## Formation energies for crystals of space group I4_1md

The table lists the formation energies of 6 crystals of space group I4_1md, calculated with RPA@r2SCAN in VASP 6.6.1. Structures had been relaxed with r2SCAN before these calculations. The formula, not the calculation, gives the mean atomic mass.

| crystal | mean atomic mass (u) | formation energy (eV/atom) |
|---|---|---|
| HfSiO4 | 45 | −3.161 |
| WSiO4 | 46 | −2.250 |
| NbS | 62 | −1.134 |
| TiSiO4 | 23 | −2.970 |
| TaP | 106 | −1.018 |
| GeSnO4 | 43 | −1.859 |

Mean atomic mass and formation energy tend to rise together: a higher mean atomic mass mostly means a higher formation energy. HfSiO4 is an exception: its mean atomic mass is higher than that of TiSiO4 (45 u against 23 u), yet its formation energy is lower (−3.161 eV/atom against −2.970 eV/atom).

The highest formation energy belongs to TaP (−1.018 eV/atom), the lowest formation energy to HfSiO4 (−3.161 eV/atom). Crystals that contain silicon (3 in the table) average −2.794 eV/atom in formation energy, the remaining ones −1.337 eV/atom.